Table of maximum zone-centre phonon frequency without LO shift, lattice parameter b and volume per atom for crystals of space group Pmm2

This table holds maximum zone-centre phonon frequency without LO shift, lattice parameter b and volume per atom for 6 crystals of space group Pmm2. The values come from AM05 calculations run in SIESTA.

| crystal | max. phonon at Γ, no LO shift (cm⁻¹) | b (Å) | volume per atom (Å³) |
|---|---|---|---|
| GaCu6Sb | 243.3 | 5.45 | 13.171 |
| InBSbAs | 638.7 | 4.04 | 23.163 |
| GaInAsP | 322.2 | 4.10 | 24.375 |
| GaTlAsP | 309.8 | 4.16 | 25.406 |
| TaGe2Pb | 261.1 | 4.69 | 25.461 |
| BaPbPI | 258.6 | 5.23 | 47.334 |

Sorted by maximum zone-centre phonon frequency without LO shift, the crystals stand in exactly the reverse order of that by lattice parameter b, without exception.